Calculations with PET-OMat-S in UPET provided the lattice parameter a, longitudinal speed of sound and shear modulus for the 6 crystals with the Heusler structure that contain silicon in the following table. No calculation is needed for the mean atomic mass, which is determined by the formula.

```
crystal  a (Å)  mean atomic mass (u)  longitudinal speed of sound (km/s)  shear modulus (GPa)
Mn2ReSi   5.76                  81.0                               5.851                85.72
FeCo2Si   5.62                  50.4                               6.016                66.03
MnCo2Si   5.63                  50.2                               6.720                96.44
AlFe2Si   5.60                  41.7                               7.535               113.48
CrCo2Si   5.64                  49.5                               6.662                81.44
Mn2MoSi   5.78                  58.5                               7.077               104.48
```

Crystals with a higher longitudinal speed of sound mostly have a higher shear modulus as well. Compared with Mn2ReSi, FeCo2Si has the higher longitudinal speed of sound (6.016 km/s against 5.851 km/s), but its shear modulus, 66.03 GPa, is lower than the 85.72 GPa of Mn2ReSi.